## Mean nearest-neighbour distance and density of states near the Fermi level of crystals that contain lithium

Listed below are 15 crystals that contain lithium together with their mean nearest-neighbour distance and density of states near the Fermi level. These quantities were computed at the PBE level, and GPAW 26.7.0 was used for all calculations.

```
crystal      structure  mean nearest-neighbour distance (Å)  DOS within 0.2 eV of the Fermi level (states/eV per atom)
Li3Ti       Cu3Au type                                 2.94                                                        1.7
LiCu3           I4/mmm                                 2.58                                                        0.3
LiCdSn        P6_3/mmc                                 2.98                                                        0.4
LiPd2Sb        Heusler                                 2.76                                                        0.4
LiMgBi    half-Heusler                                 2.84                                                        0.3
Li2CuAs        Heusler                                 2.62                                                        0.3
Li3Al2            R-3m                                 2.73                                                        0.2
Li2ZnSi3          P3m1                                 2.50                                                        0.2
Li5Bi              R32                                 2.95                                                        0.4
Li2AgSn          F-43m                                 2.85                                                        0.3
Li3Al           I4/mmm                                 2.86                                                        0.4
LiZn3            Fm-3m                                 2.65                                                        0.2
Li5As              R32                                 2.76                                                        0.4
Li3Zn           I4/mmm                                 2.82                                                        0.4
LiBC5             Amm2                                 1.59                                                        0.0
```

- The largest mean nearest-neighbour distance in the table is found for LiCdSn (2.98 Å), and the smallest for LiBC5 (1.59 Å).
- In most cases, the mean nearest-neighbour distance is larger where the density of states near the Fermi level is higher.
- A deviation is observed for LiPd2Sb compared with Li2AgSn. Its density of states near the Fermi level is higher (0.4 states/eV per atom against 0.3 states/eV per atom), but its mean nearest-neighbour distance (2.76 Å) is smaller than that of Li2AgSn (2.85 Å).